This table collects PBE results for the change in volume per atom, distance to the site's neighbours and gap between filled and empty levels of 15 germanium-doped crystals that contain silicon. I performed the calculations with VASP 6.6.1.

```
crystal     crystal structure                      defect  change in volume (%)  mean distance to neighbours (Å)  gap between filled and empty levels (eV)
SiO2                    I-42d  Ge-doped, cell of 24 atoms                 0.101                            1.748                                       5.2
Al2SiO5                  Pnma  Ge-doped, cell of 32 atoms                 1.456                            1.755                                       4.4
SnSiO4                 C222_1  Ge-doped, cell of 24 atoms                -2.720                            1.758                                       3.1
LuNbSi2O8               I-4m2  Ge-doped, cell of 48 atoms                 0.958                            1.760                                       2.8
LaTaSi2O8               I-4m2  Ge-doped, cell of 36 atoms                 1.165                            1.780                                       2.9
Y2Si3N4O3             P-42_1m  Ge-doped, cell of 48 atoms                 1.010                            1.845                                       2.8
Si3N4                   I-43d  Ge-doped, cell of 28 atoms                 1.467                            1.857                                       3.7
Mg2SiSnN4                 I-4  Ge-doped, cell of 32 atoms                 1.356                            1.885                                       1.9
Si3SnO8                  Immm  Ge-doped, cell of 48 atoms                 1.185                            1.914                                       2.9
CaSiSnO5                 C2/c  Ge-doped, cell of 32 atoms                -2.995                            1.945                                       3.2
Si4SnC5                   R3m  Ge-doped, cell of 40 atoms                -1.731                            1.963                                       1.2
Si3SnC4                   R3m  Ge-doped, cell of 32 atoms                -2.119                            1.970                                       0.7
Si                    diamond  Ge-doped, cell of 54 atoms                 0.240                            2.407                                       0.6
Cu2HgSiSe4                I-4  Ge-doped, cell of 32 atoms                 0.905                            2.460                                       0.0
SrSi2                  P4_332  Ge-doped, cell of 24 atoms                 0.711                            2.478                                       0.0
```

Across the table, the gap between filled and empty levels and the distance to the site's neighbours broadly move in opposite directions. An exception: Ge-doped CaSiSnO5 has a larger gap between filled and empty levels than Ge-doped LuNbSi2O8 (3.2 eV against 2.8 eV), yet its distance to the site's neighbours of 1.945 Å is larger than the 1.760 Å of Ge-doped LuNbSi2O8. The mean distance to the site's neighbours is 1.813 Å for the 8 crystals that contain oxygen and 2.146 Å for those that do not. Ge-doped SrSi2 shows the largest distance to the site's neighbours in the table, 2.478 Å, while Ge-doped SiO2 shows the smallest, 1.748 Å.